Table of densities for crystals of space group Immm

This exercise uses calculated data for 9 crystals of space group Immm. The table gives densities, obtained with PBEsol in GPAW 26.7.0. The mean atomic mass is not a calculated result. It follows directly from the chemical formula.

<table>
<tr><th>crystal</th><th>density (g/cm³)</th><th>mean atomic mass (u)</th></tr>
<tr><td>ZnCd2Br4F2</td><td>4.4</td><td>72</td></tr>
<tr><td>Hf2SeN2</td><td>8.9</td><td>93</td></tr>
<tr><td>Hf2TeN2</td><td>9.0</td><td>103</td></tr>
<tr><td>Li9Bi2Sb</td><td>4.6</td><td>50</td></tr>
<tr><td>Ge2SnS3</td><td>4.9</td><td>60</td></tr>
<tr><td>Hf2SN2</td><td>8.5</td><td>83</td></tr>
<tr><td>Ti2NbN3</td><td>6.6</td><td>38</td></tr>
<tr><td>PtGe2Se3</td><td>8.1</td><td>96</td></tr>
<tr><td>CrMoB4</td><td>6.5</td><td>32</td></tr>
</table>

The density ranges from 4.4 g/cm³ for ZnCd2Br4F2 to 9.0 g/cm³ for Hf2TeN2. So Hf2TeN2 has the highest value, and ZnCd2Br4F2 has the lowest. The density and the mean atomic mass go roughly hand in hand here. A higher density generally comes with a higher mean atomic mass. An example against the trend is Ti2NbN3 compared with ZnCd2Br4F2. With 6.6 g/cm³ against 4.4 g/cm³, Ti2NbN3 has the higher density. Its mean atomic mass, however, is lower: 38 u against 72 u. The atoms of ZnCd2Br4F2 take up more room, 27.024 Å³ per atom against 9.718 Å³ for Ti2NbN3. This is why ZnCd2Br4F2 is the less dense crystal. Its heavier atoms are not enough to change that. Density depends only on mass and volume per atom. Take Hf2SN2 8.5 g/cm³, Hf2SeN2 8.9 g/cm³, Hf2TeN2 9.0 g/cm³. From one member to the next, a single element is replaced by the one below it in its group. Each step increases the density.